**Calculated maximum gap near the Fermi level, distance to the site's neighbours and change in volume per atom of point defects in crystals that contain boron**

Calculated with r2SCAN in VASP 6.6.1, the maximum gap near the Fermi level, distance to the site's neighbours and change in volume per atom of 8 point defects in crystals that contain boron are collected in the table below.

| crystal | crystal structure | defect | max. gap near the Fermi level (eV) | mean distance to neighbours (Å) | change in volume (%) |
|---|---|---|---|---|---|
| BP | zinc blende | As-doped, cell of 32 atoms | 1.535 | 2.044 | 1.0 |
| B3As2P | Imm2 | Ge-doped, cell of 30 atoms | 1.175 | 2.075 | -0.1 |
| Ga5BP6 | P3m1 | C-doped, cell of 36 atoms | 0.748 | 1.998 | -3.0 |
| ScBO3 | R-3c | 16.7% N | 1.976 | 1.441 | 2.5 |
| RbMgBO3 | P6_3/mmc | Zn-doped, cell of 36 atoms | 4.382 | 1.843 | 4.9 |
| BN | wurtzite | S-doped, cell of 36 atoms | 4.580 | 1.796 | 4.4 |
| AlGaB4N6 | Pm | Zn-doped, cell of 24 atoms | 2.937 | 1.902 | 6.0 |
| RbNa2BO3 | Pmmn | Si-doped, cell of 28 atoms | 1.577 | 1.625 | 4.7 |

In general, a larger change in volume per atom goes with a larger maximum gap near the Fermi level in this table. Compare Zn-doped AlGaB4N6 and S-doped BN. Although the change in volume per atom of Zn-doped AlGaB4N6 is larger (6.0 % against 4.4 %), its maximum gap near the Fermi level (2.937 eV) is smaller than the 4.580 eV of S-doped BN. Averaged over the 3 crystals that contain phosphorus, the maximum gap near the Fermi level comes to 1.153 eV. For the others the mean is 3.090 eV.